Formation energy and mean nearest-neighbour distance computed for crystals that contain nitrogen

The table lists the formation energy and mean nearest-neighbour distance of 17 crystals that contain nitrogen. All values were calculated with r2SCAN in VASP 6.6.1.

| crystal | structure | formation energy (eV/atom) | mean nearest-neighbour distance (Å) |
|---|---|---|---|
| Al3As2N | P3m1 | -0.5610 | 2.174 |
| Al4AsN3 | Cm | -1.0216 | 1.969 |
| Hf8C3N3 | C2/m | -1.3502 | 2.234 |
| Nb6Si2CN3 | Amm2 | -0.4785 | 2.273 |
| ScIn2N3 | P3m1 | -0.7212 | 2.134 |
| TiNb2Mo3N6 | P3m1 | -0.9357 | 2.174 |
| Sc3Al2InN6 | P1 | -1.4686 | 2.097 |
| Ta5NbC3N3 | Amm2 | -0.8553 | 2.107 |
| CaZn2N2 | P2/m | -0.3106 | 2.051 |
| WMo3N4 | Fdd2 | -0.4632 | 2.154 |
| YAl2InN4 | Pmmm | -0.8373 | 2.225 |
| ZnCN2 | R-3m | -0.1527 | 1.465 |
| Y3Ga4N7 | C2/m | -0.9031 | 2.111 |
| W4N3 | I4/mmm | 0.0448 | 2.130 |
| ZrMo3C2N2 | P-3m1 | -0.2964 | 2.188 |
| TaMo2CN2 | P3m1 | -0.6244 | 2.184 |
| TaNbVN3 | Amm2 | -1.3190 | 2.159 |

The mean nearest-neighbour distance ranges from 1.465 Å for ZnCN2 to 2.273 Å for Nb6Si2CN3. No systematic trend links the formation energy to the mean nearest-neighbour distance in this set.